## Calculated density, elastic constant C11 and transverse speed of sound for crystals that contain carbon

Using the unnamed code with r2SCAN, the density, elastic constant C11 and transverse speed of sound were calculated for 9 crystals that contain carbon, and the results are collected in the table below.

```
crystal,structure,density (g/cm³),C11 (GPa),transverse speed of sound (km/s)
Si13C,R3,2.4,217.27,5.622
Mg3InC,Pm-3m,3.7,122.36,3.404
Nb4Al2CN,P-3m1,6.6,330.41,4.238
Zr2TaC2N,P-3m1,9.2,514.18,4.533
HfTaNb2C4,P4/mmm,10.7,652.44,4.478
ZrHf2C2N,P3m1,10.9,511.39,4.235
TaVC,P3m1,10.9,470.06,3.397
Ta4NbC5,P-6m2,12.6,528.29,3.243
HfC,rock salt,12.7,516.18,3.920
```

Crystals with a higher density mostly have a higher elastic constant C11 as well, although this is a tendency and not a strict rule. TaVC departs from this tendency: its density is higher than that of Zr2TaC2N (10.9 g/cm³ against 9.2 g/cm³), yet its elastic constant C11 is lower (470.06 GPa against 514.18 GPa). For the crystals that contain tantalum, 4 in total, the mean elastic constant C11 is 541.24 GPa. For the rest it is 339.52 GPa. The highest elastic constant C11 is found for HfTaNb2C4 and the lowest for Mg3InC, with values of 652.44 GPa and 122.36 GPa.